Below you'll find 10 point defects in crystals that contain scandium with their substitution energy, distance to the site's neighbours and change in volume per atom. These are calculated values. The method was PBE, run in VASP.

```json
[
  {"crystal": "ScTaO4", "crystal structure": "C2/c", "defect": "La-doped, cell of 24 atoms", "substitution energy (eV)": 0.040, "mean distance to neighbours (Å)": 2.4434, "change in volume (%)": 5.770},
  {"crystal": "YScAl4N6", "crystal structure": "Cm", "defect": "S-doped, cell of 36 atoms", "substitution energy (eV)": 2.333, "mean distance to neighbours (Å)": 2.3338, "change in volume (%)": 3.175},
  {"crystal": "ScGaCu2O4", "crystal structure": "P-3m1", "defect": "Ti-doped, cell of 32 atoms", "substitution energy (eV)": -2.246, "mean distance to neighbours (Å)": 2.0788, "change in volume (%)": 1.014},
  {"crystal": "LaSc2AlO6", "crystal structure": "R3", "defect": "Ga-doped, cell of 40 atoms", "substitution energy (eV)": 2.733, "mean distance to neighbours (Å)": 2.0715, "change in volume (%)": 0.711},
  {"crystal": "Sc2Al2InN5", "crystal structure": "R-3m", "defect": "Ga-doped, cell of 40 atoms", "substitution energy (eV)": 2.204, "mean distance to neighbours (Å)": 2.1583, "change in volume (%)": 0.626},
  {"crystal": "Sc3AlN4", "crystal structure": "I4/mmm", "defect": "Zr-doped, cell of 32 atoms", "substitution energy (eV)": 0.103, "mean distance to neighbours (Å)": 2.2374, "change in volume (%)": 0.253},
  {"crystal": "ScBiTeO2", "crystal structure": "I4mm", "defect": "Ge-doped, cell of 25 atoms", "substitution energy (eV)": 0.070, "mean distance to neighbours (Å)": 2.1248, "change in volume (%)": -0.272},
  {"crystal": "YSc2InN4", "crystal structure": "I-4m2", "defect": "Zn-doped, cell of 32 atoms", "substitution energy (eV)": 0.908, "mean distance to neighbours (Å)": 2.3678, "change in volume (%)": -0.926},
  {"crystal": "ScGa2InO6", "crystal structure": "R3", "defect": "Si-doped, cell of 40 atoms", "substitution energy (eV)": -0.450, "mean distance to neighbours (Å)": 1.8732, "change in volume (%)": -1.272},
  {"crystal": "ScFeBi2O6", "crystal structure": "R3", "defect": "Pb-doped, cell of 30 atoms", "substitution energy (eV)": 0.713, "mean distance to neighbours (Å)": 2.5669, "change in volume (%)": -2.858}
]
```

Sorting by substitution energy doesn't bring the distance to the site's neighbours into any clear order. The highest substitution energy belongs to Ga-doped LaSc2AlO6, with 2.733 eV. The lowest belongs to Ti-doped ScGaCu2O4, with -2.246 eV. The 4 crystals that contain aluminium have a mean substitution energy of 1.843 eV. The others average -0.161 eV.